Crystals that contain tellurium: formation energy and mean nearest-neighbour distance

The table lists the formation energy and mean nearest-neighbour distance of 10 crystals that contain tellurium, calculated with PBEsol in the unnamed code. No calculation is required for the mean atomic mass, which is fixed by the formula.

```
crystal	formation energy (eV/atom)	mean nearest-neighbour distance (Å)	mean atomic mass (u)
Mg2CdWTe6 (Fm-3m)	0.40	2.90	111
Hg2TeS (R-3m)	-0.04	2.82	140
CsTe2Se6 (R-3m)	-0.07	2.73	96
ZnSnPb2Te4 (P2/m)	-0.26	3.02	139
SnPb3Te2S2 (P4/mmm)	-0.35	3.06	132
ZnCd2Te3 (Cm)	-0.38	2.70	112
Pt2TeSe2S (Cm)	-0.39	2.49	118
Cd3HgTe2Se2 (P3m1)	-0.39	2.70	119
Cd6TeSe3S2 (P2)	-0.46	2.61	92
YCuTe2 (I-42d)	-0.63	2.67	102
```

Of all entries, SnPb3Te2S2 has the largest mean nearest-neighbour distance, at 3.06 Å, and Pt2TeSe2S the smallest, at 2.49 Å. In general, a higher formation energy goes with a larger mean nearest-neighbour distance in this table, although the relation does not hold for every pair. Against this tendency, the mean nearest-neighbour distance of Hg2TeS (2.82 Å) is smaller than that of SnPb3Te2S2 (3.06 Å), even though the formation energy of Hg2TeS (-0.04 eV/atom) is higher than that of SnPb3Te2S2 (-0.35 eV/atom).